## Films with (110) faces that contain phosphorus: calculated electron affinity, band gap and ionisation energy

In what follows, 17 films with (110) faces that contain phosphorus are compared by their electron affinity, band gap and ionisation energy, all calculated with HSE06@PBE in GPAW. All structures had first been relaxed with PBE.

```
crystal,crystal structure,film,electron affinity (eV),band gap (eV),ionisation energy (eV)
Ba3ZnP2S(110),P4/mmm,6.6 Å,2.305,1.5,3.803
Ga2AsP(110),Pmc2_1,3.4 Å,3.173,2.7,5.889
Ga2InP3(110),Cmc2_1,7.8 Å,3.418,2.4,5.864
Ga3SbP2(110),–,"12 Å, Sb at the surface",3.629,0.8,4.427
In2AsP(110),–,"8 Å, As at the surface",3.661,1.6,5.306
In3SbP2(110),–,"13 Å, Sb at the surface",3.692,0.9,4.594
AgPS3(110),C2/m,11.3 Å,3.873,2.7,6.534
In3AsP2(110),–,"13 Å, As at the surface",3.875,1.5,5.327
GaP(110),–,"12 Å, P at the surface",3.900,1.9,5.759
MgSnP2(110),I-42d,4.2 Å,3.905,2.2,6.136
InP(110),zinc blende,16.8 Å,4.117,1.4,5.565
In2SbP(110),–,"9 Å, P at the surface",4.342,0.8,5.147
AlP(110),zinc blende,13.6 Å,4.383,1.8,6.183
Ga2SbP(110),–,"9 Å, P at the surface",4.394,0.8,5.152
ZnSiP2(110),I-42d,9.6 Å,4.398,1.7,6.065
In5Sb3P2(110),–,"12 Å, P at the surface",4.466,0.6,5.018
BP(110),–,"10 Å, P at the surface",4.769,1.3,6.026
```

Broadly, the ionisation energy and the band gap move in the same direction: the higher the one, the larger the other, with some exceptions. An exception appears with Ga2SbP(110) and Ba3ZnP2S(110). Although Ga2SbP(110) has the higher ionisation energy (5.152 eV against 3.803 eV), its band gap of 0.8 eV is smaller than the 1.5 eV of Ba3ZnP2S(110). On average, the band gap is 0.8 eV for the 5 crystals that contain antimony, against 1.9 eV for the rest.